Computed band gap and maximum zone-centre phonon frequency without LO shift, crystals that contain aluminium

Included here are 6 crystals that contain aluminium, each with its band gap and maximum zone-centre phonon frequency without LO shift. The calculations were carried out in VASP 6.6.1 at the SG4 level.

```json
[
  {"crystal": "AlSb", "structure": "Cmcm", "band gap (eV)": 0.0, "max. phonon at Γ, no LO shift (cm⁻¹)": 248.92},
  {"crystal": "AlGa", "structure": "Cmcm", "band gap (eV)": 0.0, "max. phonon at Γ, no LO shift (cm⁻¹)": 281.77},
  {"crystal": "Sc2AlGa", "structure": "P4/mmm", "band gap (eV)": 0.0, "max. phonon at Γ, no LO shift (cm⁻¹)": 334.06},
  {"crystal": "AlAgTe2", "structure": "P-4m2", "band gap (eV)": 0.6, "max. phonon at Γ, no LO shift (cm⁻¹)": 339.63},
  {"crystal": "AlAuSeS", "structure": "I2_12_12_1", "band gap (eV)": 0.7, "max. phonon at Γ, no LO shift (cm⁻¹)": 414.02},
  {"crystal": "LaAlO3", "structure": "R-3c", "band gap (eV)": 3.9, "max. phonon at Γ, no LO shift (cm⁻¹)": 755.91}
]
```

On the whole, maximum zone-centre phonon frequency without LO shift and band gap rise together: where the maximum zone-centre phonon frequency without LO shift is higher, the band gap tends to be larger as well.